**Results for crystals that contain sulfur, band gap and mean nearest-neighbour distance**

For 13 crystals that contain sulfur I computed the band gap and mean nearest-neighbour distance with PBE in VASP 6.6.1, and the results are collected in the table below.

```
crystal        structure  band gap (eV)  mean nearest-neighbour distance (Å)
Ge4SN4O               Cm            2.3                                1.864
FeBiSO2             P4mm            0.0                                2.145
NiS             P4_2/mmc            0.0                                2.203
Zn5CdSeS5           P3m1            1.2                                2.381
ScAlGaInS6            Cm            1.3                                2.393
CuHgTeS              R3m            0.0                                2.457
Zn7HgSe7S             Pm            0.6                                2.466
SrLi4S2Br2        P4/mmm            2.7                                2.558
Ba2ZrVS6           P-3m1            0.0                                2.611
Sn2TeS3             Ima2            0.0                                2.661
K2Sn2CS             P3m1            0.0                                2.694
Ge6Sn3Te3SeS5       P31m            0.4                                2.721
RbYS2               R-3m            2.3                                2.918
```

The band gap does not follow the mean nearest-neighbour distance in any clear way in this set.

As is usual for PBE, the calculated band gaps are likely smaller than the measured ones.